VASP calculations at the PBEsol level provide the density and volume per atom listed here for 20 crystals of space group P4/mmm that contain carbon.

```
crystal    density (g/cm³)  volume per atom (Å³)
ZrTiCN                6.16                  11.1
NbWC2                11.78                  10.6
Zr2In2CN3             7.68                  12.6
HfVCN                10.16                  10.4
Zr3HfC4               8.24                  12.6
SrMnCO2               5.46                  11.4
La6ZnSiC2             6.01                  26.3
CaCoCO2               4.46                  10.6
Zr2Fe4SnC             8.65                  12.9
MgNi2RhC              7.42                  11.5
ZrHf3C4              11.35                  12.3
Re6GePbC2            17.00                  13.9
Zr3InCN3              7.47                  12.3
Sc2CN                 4.08                  11.8
HfTiCO                9.87                  10.7
Ca6As2TeC             2.86                  30.7
AlCdNi6C2             8.01                  10.7
Ti4CN3                5.39                   9.4
Lu6ZnInC2            10.01                  20.8
Re6SiGeC2            15.61                  13.2
```

Volume per atom shows no clear dependence on density here. Density is the mean atomic mass divided by the volume per atom. With the mass in u and the volume in Å³, multiplying by 1.6605 gives the density in g/cm³. With 30.7 Å³, Ca6As2TeC has the largest volume per atom listed, while Ti4CN3 has the smallest at 9.4 Å³.

Calculations of this kind do not show whether all of these crystals can be made, and some of them exist only on paper.